The table below lists the mean nearest-neighbour distance and minimum direct gap of 9 films with (10-10) faces, all calculated with PBEsol in VASP 6.6.1.

```
crystal            crystal structure                     film  mean nearest-neighbour distance (Å)  minimum direct gap (eV)
Cs2MgCdBr6(10-10)              P-3m1                    6.6 Å                               2.8583                      3.5
ZnTe(10-10)                 wurtzite                    7.4 Å                               2.5623                      1.8
AlSb(10-10)                 wurtzite                   15.0 Å                               2.6476                      1.0
Li3N(10-10)                   P6/mmm                   12.5 Å                               2.0052                      1.1
LiAgF2(10-10)                   R-3m                    4.3 Å                               1.8917                      1.1
AlN(10-10)                  wurtzite                    8.1 Å                               1.8235                      2.7
ZnSe(10-10)                   P6_3mc                    6.9 Å                               2.3575                      1.6
AlIn3N4(10-10)                     –  12 Å, Al at the surface                               2.0196                      0.5
YAuO2(10-10)                P6_3/mmc                    9.2 Å                               2.0509                      2.7
```

The mean nearest-neighbour distance runs from 1.8235 Å for AlN(10-10) up to 2.8583 Å for Cs2MgCdBr6(10-10). Within this table, knowing the mean nearest-neighbour distance doesn't help much in guessing the minimum direct gap. AlIn3N4(10-10) and YAuO2(10-10) are close in mean nearest-neighbour distance, 2.0196 Å against 2.0509 Å. In minimum direct gap they sit well apart, 0.5 eV against 2.7 eV.